# Distance to the site's neighbours and density of states near the Fermi level of point defects in crystals that contain cobalt

We consider 6 point defects in crystals that contain cobalt. Their distance to the site's neighbours and density of states near the Fermi level were calculated with SIESTA at the WC level and are listed below.

```json
[
  {"crystal": "MnAlCo2", "crystal structure": "Heusler", "defect": "25% Ni", "mean distance to neighbours (Å)": 2.4657, "DOS within 0.4 eV of the Fermi level (states/eV per atom)": 0.5},
  {"crystal": "LiCo6P4", "crystal structure": "P-6m2", "defect": "25% Te", "mean distance to neighbours (Å)": 2.4739, "DOS within 0.4 eV of the Fermi level (states/eV per atom)": 0.6},
  {"crystal": "Co3Ni2Cu", "crystal structure": "P-3m1", "defect": "16.7% Fe", "mean distance to neighbours (Å)": 2.4777, "DOS within 0.4 eV of the Fermi level (states/eV per atom)": 1.0},
  {"crystal": "Co", "crystal structure": "P6_3/mmc", "defect": "25% Fe", "mean distance to neighbours (Å)": 2.4868, "DOS within 0.4 eV of the Fermi level (states/eV per atom)": 1.1},
  {"crystal": "Co3Ni4Pt", "crystal structure": "P4/mmm", "defect": "25% Cu", "mean distance to neighbours (Å)": 2.5780, "DOS within 0.4 eV of the Fermi level (states/eV per atom)": 1.2},
  {"crystal": "YCo2", "crystal structure": "cubic Laves", "defect": "25% Sr", "mean distance to neighbours (Å)": 3.0150, "DOS within 0.4 eV of the Fermi level (states/eV per atom)": 1.2}
]
```

A tendency can be seen in the table: a higher density of states near the Fermi level mostly comes with a larger distance to the site's neighbours. The distance to the site's neighbours ranges from 2.4657 Å for MnAlCo2 with 25% Ni to 3.0150 Å for YCo2 with 25% Sr.